**Table of volume per atom and band gap for crystals that contain magnesium**

For 10 crystals that contain magnesium, the volume per atom and band gap were calculated with LDA, using SIESTA, and are given in the following table. Measured band gaps are usually larger than those calculated with LDA.

| crystal | structure | volume per atom (Å³) | band gap (eV) |
|---|---|---|---|
| MgAg | P3m1 | 17.779 | 0.000 |
| Mg3Zn | P6_3/mmc | 18.427 | 0.000 |
| LiMg | CsCl type | 18.990 | 0.000 |
| Mg2TeS | I-42d | 26.925 | 2.523 |
| MgCdSeS | P3m1 | 25.038 | 1.699 |
| Mg2SiO4 | spinel | 9.194 | 5.140 |
| Mg2TeS | P-6m2 | 21.415 | 0.922 |
| MgCrO2 | R-3m | 8.774 | 0.000 |
| MgPbO2 | P4/nmm | 17.259 | 1.684 |
| MgCdF4 | Cmmm | 12.666 | 4.017 |

Within this table, the band gap and the volume per atom show no clear relation. Although the band gap of MgCdSeS (1.699 eV) is close to that of MgPbO2 (1.684 eV), their volume per atom differs markedly: 25.038 Å³ against 17.259 Å³.